We compute the maximum atomic spin moment, Fermi velocity and degree of spin polarisation near the Fermi level of 6 crystals that contain dysprosium with PBE, using FLEUR MaX-R8.1, and collect the results in the table below. All calculations use structures that we first relax with PBEsol.

| crystal | structure | max. spin moment of an atom (μB) | mean Fermi velocity (×10⁵ m/s) | degree of spin polarisation (%) |
|---|---|---|---|---|
| DyScTe2 | R-3m | 4.5 | 0.613 | 88.2 |
| DyAl | CsCl type | 4.8 | 0.414 | 94.8 |
| DyPtBi | half-Heusler | 4.8 | 0.290 | 97.0 |
| Dy2NiIr | Heusler | 4.8 | 0.575 | 93.1 |
| LiDySe2 | R-3m | 4.8 | 0.175 | 99.9 |
| DyAs | rock salt | 4.8 | 0.249 | 98.0 |

Without a single exception, the ranking by Fermi velocity inverts the ranking by degree of spin polarisation near the Fermi level. DyScTe2 has the highest Fermi velocity in the table (0.613 ×10⁵ m/s), and LiDySe2 has the lowest Fermi velocity (0.175 ×10⁵ m/s).